Using the unnamed code, the volume per atom, band gap and formation energy of 14 crystals that contain scandium were calculated with PBE. The results are set out in the table below. Note the difference in kind: the mean atomic mass comes from the formula, not from the calculations.

```
crystal            volume per atom (Å³)  mean atomic mass (u)  band gap (eV)  formation energy (eV/atom)
Sc2AlN3 (C2/m)                   10.527                  26.5          0.528                     -1.5694
Sc4AlGaN6 (C2)                   10.739                  30.0          0.782                     -1.3861
Sc4Al3InN8 (C2/m)                10.588                  30.5          1.067                     -1.2576
ScAsO4 (I-4)                     23.131                  30.6          4.633                     -2.1745
ScAl2InO6 (R3)                   10.295                  31.0          3.391                     -2.7001
SrCaScVO6 (I-4)                  12.070                  32.0          1.538                     -2.9368
KScZr2O6 (P4/mmm)                13.761                  36.2          1.660                     -2.8457
Sc3InN4 (P4/mmm)                 11.896                  38.2          0.366                     -1.3060
ScAlGaInN4 (Pm)                  13.076                  39.1          1.914                     -0.7751
ScNb3Al12 (P4mm)                 16.345                  40.5          0.000                     -0.3694
LaSc3N4 (Pm-3m)                  13.569                  41.2          0.000                     -1.4497
Lu3ScS4 (Pm-3m)                  19.145                  87.3          0.000                     -1.8363
Lu3Sc5Te (P-62m)                 25.951                  97.5          0.000                     -0.2738
ScAu2 (I4/mmm)                   18.712                 146.3          0.000                     -0.8311
```

No crystal in the table exceeds Lu3Sc5Te in volume per atom, which reaches 25.951 Å³ there, and none falls below ScAl2InO6, at 10.295 Å³. As a rule, though not always, the crystals whose volume per atom is larger are also those whose mean atomic mass is higher.

Not every pair fits, however. For ScAsO4 and ScAlGaInN4 the volume per atom is 23.131 Å³ and 13.076 Å³, and the mean atomic mass is 30.6 u and 39.1 u, so the larger volume per atom here goes with the lower mean atomic mass. Dividing the table into the 6 crystals that contain nitrogen and those that do not gives mean volume per atom values of 11.732 Å³ and 17.426 Å³ respectively.